Each row is one of 6 films that contain zinc, with its band gap, electron affinity, surface energy and mean nearest-neighbour distance as calculated with PBE+D3(BJ) in SIESTA 5.4.2.

| crystal | crystal structure | film | band gap (eV) | electron affinity (eV) | surface energy (J/m²) | mean nearest-neighbour distance (Å) |
|---|---|---|---|---|---|---|
| ZnHgSeS(11-20) | P3m1 | 8.3 Å | 1.62 | 4.3 | 0.4 | 2.418 |
| ZnCdO2(11-20) | R3m | 5.0 Å | 1.20 | 4.3 | 1.1 | 1.978 |
| ZnSe(10-10) | wurtzite | 3.4 Å | 2.57 | 3.0 | 0.5 | 2.432 |
| ZnCdTe2(11-20) | R3m | 9.0 Å | 1.78 | 3.5 | 0.4 | 2.686 |
| MgZnO2(10-10) | R-3m | 4.3 Å | 0.87 | 2.7 | 2.6 | 1.920 |
| CdZnS2(11-20) | R3m | 4.0 Å | 2.62 | 3.5 | 0.5 | 2.347 |

As a rough rule in this table, a higher surface energy goes along with a smaller mean nearest-neighbour distance, with some exceptions. One exception is ZnSe(10-10) against ZnHgSeS(11-20): ZnSe(10-10) has the higher surface energy (0.5 J/m² against 0.4 J/m²), yet its mean nearest-neighbour distance is larger, 2.432 Å against 2.418 Å.